For this report I calculated the maximum gap near the Fermi level and substitution energy of 9 point defects in crystals that contain lithium with PBEsol, using GPAW 26.7.0, and the results are collected in the table.

| crystal | crystal structure | defect | max. gap near the Fermi level (eV) | substitution energy (eV) |
|---|---|---|---|---|
| BaLiP | P-62m | Se-doped, cell of 27 atoms | 0.6 | −0.5 |
| Li3P | P6_3/mmc | As-doped, +2% biaxial strain in the (0001) plane, cell of 72 atoms | 0.7 | 0.0 |
| Li4Zn4As3P | P-43m | Ag-doped, cell of 24 atoms | 0.7 | 0.8 |
| LiGa2AgTe4 | I-4 | Mn-doped, cell of 32 atoms | 0.7 | 1.1 |
| CaLiP | P-62m | Mg-doped, cell of 27 atoms | 1.4 | 1.2 |
| KLiTe | P4/nmm | Cd-doped, +1.5% biaxial strain in the (001) plane, cell of 24 atoms | 1.6 | 2.2 |
| Li2PtH4 | I4/mmm | In-doped, cell of 28 atoms | 1.5 | 2.9 |
| Li2AlInSe4 | I-4 | Hg-doped, cell of 32 atoms | 1.8 | 2.9 |
| LiCl | Immm | S-doped, +1.5% biaxial strain in the (110) plane, cell of 54 atoms | 4.9 | 3.4 |

As far as I can see, the substitution energy tends to be higher where the maximum gap near the Fermi level is larger, with some exceptions. For Cd-doped KLiTe and In-doped Li2PtH4, the relation is reversed. The maximum gap near the Fermi level of Cd-doped KLiTe is larger (1.6 eV against 1.5 eV), but its substitution energy is lower (2.2 eV against 2.9 eV). For the 4 crystals that contain phosphorus, I got a mean maximum gap near the Fermi level of 0.8 eV, compared with 2.1 eV for all other crystals in the table. Of all the crystals in the table, S-doped LiCl has the largest maximum gap near the Fermi level (4.9 eV) and Se-doped BaLiP the smallest (0.6 eV).

I treated the defects as neutral, and the defect energies are given for exchange of atoms with the pure elements.